**Values of volume per atom and density across crystals that contain cadmium**

For this entry we calculated the volume per atom and density of 14 crystals that contain cadmium, using PBE as implemented in the unnamed code. The mean atomic mass column is taken from the formula, not from any of the runs.

| crystal | structure | volume per atom (Å³) | mean atomic mass (u) | density (g/cm³) |
|---|---|---|---|---|
| Cd2Te3 | Pm-3m | 35.8 | 121.52 | 5.640 |
| Cd3Te2Se | P6_3mc | 34.0 | 111.90 | 5.459 |
| CdSe4 | P2_1/c | 29.9 | 85.66 | 4.755 |
| MgCd2Se3 | P6_3mc | 28.8 | 81.01 | 4.669 |
| CdSe4 | Pm-3m | 28.3 | 85.66 | 5.024 |
| Cd4Se | P-3m1 | 25.8 | 105.72 | 6.796 |
| Cd2Se | P4/nmm | 25.7 | 101.26 | 6.544 |
| Mg2CdS3 | Cmc2_1 | 24.0 | 42.87 | 2.963 |
| CdP | WC type | 19.3 | 71.69 | 6.180 |
| CdSi3 | P4/mmm | 17.6 | 49.17 | 4.639 |
| CdSn2O3 | P6_3/mcm | 15.9 | 66.30 | 6.929 |
| SrBe4Cd | F-43m | 15.4 | 39.35 | 4.254 |
| CdF2 | Pnma | 13.0 | 50.14 | 6.407 |
| CrCdB3 | P4mm | 11.6 | 39.37 | 5.635 |

No crystal in the table has a volume per atom above that of Cd2Te3 (35.8 Å³) or below that of CrCdB3 (11.6 Å³). On the whole, the volume per atom goes up as the mean atomic mass goes up. Expect some exceptions. For Cd2Se and MgCd2Se3 the rule breaks down. The mean atomic mass is 101.26 u for Cd2Se and 81.01 u for MgCd2Se3, while the volume per atom is 25.7 Å³ for Cd2Se and 28.8 Å³ for MgCd2Se3, so the volume per atom of Cd2Se is smaller. If we take only the 6 crystals that contain selenium, the volume per atom averages 28.8 Å³. Over the remaining crystals it averages 19.1 Å³.